## Mean nearest-neighbour distance, density of states near the Fermi level and Fermi velocity of crystals of space group P6/mmm

The values of mean nearest-neighbour distance, density of states near the Fermi level and Fermi velocity in this table are calculated, not measured. They come from MS2 runs in VASP 6.6.1 for 11 crystals of space group P6/mmm. Mean atomic masses are taken from the formulas.

```
crystal  mean nearest-neighbour distance (Å)  mean atomic mass (u)  DOS within 0.2 eV of the Fermi level (states/eV per atom)  mean Fermi velocity (×10⁵ m/s)
LaHg2                                   3.05                 180.0                                                      0.709                             5.5
YHg2                                    2.96                 163.4                                                      0.595                             6.0
YSi2                                    2.57                  48.4                                                      0.570                             7.1
NbGa2                                   2.63                  77.5                                                      0.518                             4.5
WB2                                     1.95                  68.5                                                      0.480                             7.1
CaHg2                                   3.01                 147.1                                                      0.475                             6.4
YGa2                                    2.66                  76.1                                                      0.398                             6.7
NbB2                                    2.00                  38.2                                                      0.340                             8.4
TaB2                                    1.99                  67.5                                                      0.326                             9.1
Hg                                      3.03                 200.6                                                      0.231                            11.2
MgB2                                    2.01                  15.3                                                      0.219                             8.3
```

The density of states near the Fermi level ranges from 0.219 states/eV per atom for MgB2 to 0.709 states/eV per atom for LaHg2. Where the Fermi velocity is higher, the density of states near the Fermi level is mostly lower. Compare YSi2 with CaHg2. The Fermi velocity of YSi2 is higher, at 7.1 ×10⁵ m/s versus 6.4 ×10⁵ m/s. Its density of states near the Fermi level, at 0.570 states/eV per atom versus 0.475 states/eV per atom, is higher all the same.